Calculated density of states near the Fermi level, volume per atom and lattice parameter c of crystals of the WC type

The following table collects density of states near the Fermi level, volume per atom and lattice parameter c for 12 crystals of the WC type. These are calculated values, obtained with WC using Quantum ESPRESSO. Unlike the other columns, the mean atomic mass does not come from the calculations but from the formula of each crystal.

```json
[
  {"crystal": "MoC", "DOS within 0.2 eV of the Fermi level (states/eV per atom)": 0.213, "volume per atom (Å³)": 10.2, "mean atomic mass (u)": 54.0, "c (Å)": 2.81},
  {"crystal": "MoN", "DOS within 0.2 eV of the Fermi level (states/eV per atom)": 0.534, "volume per atom (Å³)": 10.0, "mean atomic mass (u)": 55.0, "c (Å)": 2.83},
  {"crystal": "NbN", "DOS within 0.2 eV of the Fermi level (states/eV per atom)": 0.125, "volume per atom (Å³)": 10.7, "mean atomic mass (u)": 53.5, "c (Å)": 2.86},
  {"crystal": "WN", "DOS within 0.2 eV of the Fermi level (states/eV per atom)": 0.508, "volume per atom (Å³)": 10.2, "mean atomic mass (u)": 98.9, "c (Å)": 2.89},
  {"crystal": "MoP", "DOS within 0.2 eV of the Fermi level (states/eV per atom)": 0.389, "volume per atom (Å³)": 14.3, "mean atomic mass (u)": 63.5, "c (Å)": 3.18},
  {"crystal": "WP", "DOS within 0.2 eV of the Fermi level (states/eV per atom)": 0.382, "volume per atom (Å³)": 14.4, "mean atomic mass (u)": 107.4, "c (Å)": 3.20},
  {"crystal": "MoSb", "DOS within 0.2 eV of the Fermi level (states/eV per atom)": 0.487, "volume per atom (Å³)": 19.4, "mean atomic mass (u)": 108.9, "c (Å)": 3.58},
  {"crystal": "HfV", "DOS within 0.2 eV of the Fermi level (states/eV per atom)": 1.330, "volume per atom (Å³)": 18.0, "mean atomic mass (u)": 114.7, "c (Å)": 4.42},
  {"crystal": "PtMo", "DOS within 0.2 eV of the Fermi level (states/eV per atom)": 0.756, "volume per atom (Å³)": 15.1, "mean atomic mass (u)": 145.5, "c (Å)": 4.49},
  {"crystal": "ZrHf", "DOS within 0.2 eV of the Fermi level (states/eV per atom)": 0.910, "volume per atom (Å³)": 22.2, "mean atomic mass (u)": 134.9, "c (Å)": 5.08},
  {"crystal": "LuHf", "DOS within 0.2 eV of the Fermi level (states/eV per atom)": 1.234, "volume per atom (Å³)": 24.0, "mean atomic mass (u)": 176.7, "c (Å)": 5.15},
  {"crystal": "MgHf", "DOS within 0.2 eV of the Fermi level (states/eV per atom)": 0.660, "volume per atom (Å³)": 21.3, "mean atomic mass (u)": 101.4, "c (Å)": 5.43}
]
```

Crystals with a larger lattice parameter c tend to have a larger volume per atom as well. We should not read too much into this tendency. For PtMo the lattice parameter c is 4.49 Å and for MoSb it is 3.58 Å, so PtMo has the larger lattice parameter c. Its volume per atom, however, is smaller, at 15.1 Å³ against 19.4 Å³. The 4 crystals that contain hafnium have a mean lattice parameter c of 5.02 Å, while the others average 3.23 Å.